# Density, formation energy and volume per atom computed for a set of crystals of space group Cm

Below are the calculated density, formation energy and volume per atom of 9 crystals of space group Cm. The calculations used PBEsol as implemented in Quantum ESPRESSO 7.5. The mean atomic mass in the table comes from the formula of each crystal rather than from the calculations.

| crystal | mean atomic mass (u) | density (g/cm³) | formation energy (eV/atom) | volume per atom (Å³) |
|---|---|---|---|---|
| In2Ag2Bi | 130.87 | 9.680 | 0.07 | 22.450 |
| AlSb | 74.37 | 5.091 | 0.14 | 24.257 |
| Ta2Nb2N5 | 68.64 | 10.342 | -1.29 | 11.021 |
| AlIn5N6 | 57.09 | 6.543 | -0.25 | 14.489 |
| Rb3TaNb2O9 | 51.14 | 6.398 | -2.59 | 13.273 |
| Y3Sc2InN6 | 46.29 | 5.926 | -1.58 | 12.970 |
| Al3GaO6 | 24.67 | 4.191 | -2.78 | 9.772 |
| NaLiMgGeO4 | 23.86 | 4.050 | -2.10 | 9.783 |
| YScB4N6 | 21.76 | 4.455 | -1.31 | 8.112 |

There is a general tendency for a higher formation energy to go with a higher mean atomic mass. The tendency does not hold for YScB4N6 and Rb3TaNb2O9. Although the formation energy of YScB4N6 is higher (-1.31 eV/atom compared with -2.59 eV/atom), its mean atomic mass of 21.76 u is lower than the 51.14 u of Rb3TaNb2O9. Although the formation energy of Ta2Nb2N5 (-1.29 eV/atom) is close to that of YScB4N6 (-1.31 eV/atom), the two differ noticeably in mean atomic mass, with 68.64 u against 21.76 u. Among these crystals, AlSb has the highest formation energy, 0.14 eV/atom, and Al3GaO6 has the lowest, -2.78 eV/atom. Averaged over the 3 crystals that contain oxygen, the formation energy is -2.49 eV/atom, while the remaining crystals average -0.70 eV/atom.